Calculated maximum zone-centre phonon frequency without LO shift, minimum optical phonon frequency, density and formation energy for crystals of space group P3m1 that contain arsenic

This record gives calculated maximum zone-centre phonon frequency without LO shift, minimum optical phonon frequency, density and formation energy for 13 crystals of space group P3m1 that contain arsenic. The calculations were run in SevenNet 0.13.0 with SevenNet-l3i5.

| crystal | max. phonon at Γ, no LO shift (cm⁻¹) | min. optical phonon at Γ (cm⁻¹) | density (g/cm³) | formation energy (eV/atom) |
|---|---|---|---|---|
| Al3AsP2 | 414.42 | 79.2 | 2.8 | -0.5958 |
| SrAl2GaAs | 277.31 | 68.1 | 3.9 | -0.4446 |
| Ga3AsP2 | 340.52 | 63.6 | 4.4 | -0.3900 |
| Al2In4As3P3 | 391.53 | 32.8 | 4.4 | -0.3136 |
| AlBSbAs | 579.69 | 88.0 | 4.6 | 0.0648 |
| AlIn2As3 | 319.72 | 41.0 | 4.8 | -0.3029 |
| In3AsP2 | 326.75 | 48.6 | 4.9 | -0.2252 |
| Ga6As5P | 331.55 | 36.4 | 4.9 | -0.3574 |
| In3SbAsP | 298.66 | 33.7 | 5.1 | -0.1644 |
| In6As5P | 310.77 | 28.1 | 5.2 | -0.2299 |
| Ga2InAs2N | 474.93 | 32.0 | 5.5 | 0.0003 |
| ZnHgAsBr | 216.78 | 29.8 | 6.0 | -0.2800 |
| GaInBiAs | 188.51 | 40.7 | 6.1 | -0.0334 |

The density was highest for GaInBiAs (6.1 g/cm³) and lowest for Al3AsP2 (2.8 g/cm³). As a rule, where the minimum optical phonon frequency was higher, the density was lower. The trend did not hold for In3AsP2 compared with Al2In4As3P3. Although In3AsP2 had the higher minimum optical phonon frequency (48.6 cm⁻¹ versus 32.8 cm⁻¹), its density (4.9 g/cm³) was higher than that of Al2In4As3P3 (4.4 g/cm³). The tendency likewise did not hold for GaInBiAs and In6As5P. The minimum optical phonon frequency of GaInBiAs was higher at 40.7 cm⁻¹, compared with 28.1 cm⁻¹ for In6As5P, while its density was higher, at 6.1 g/cm³ compared with 5.2 g/cm³. The density increased at every step down the group: Al3AsP2 2.8 g/cm³, Ga3AsP2 4.4 g/cm³, In3AsP2 4.9 g/cm³.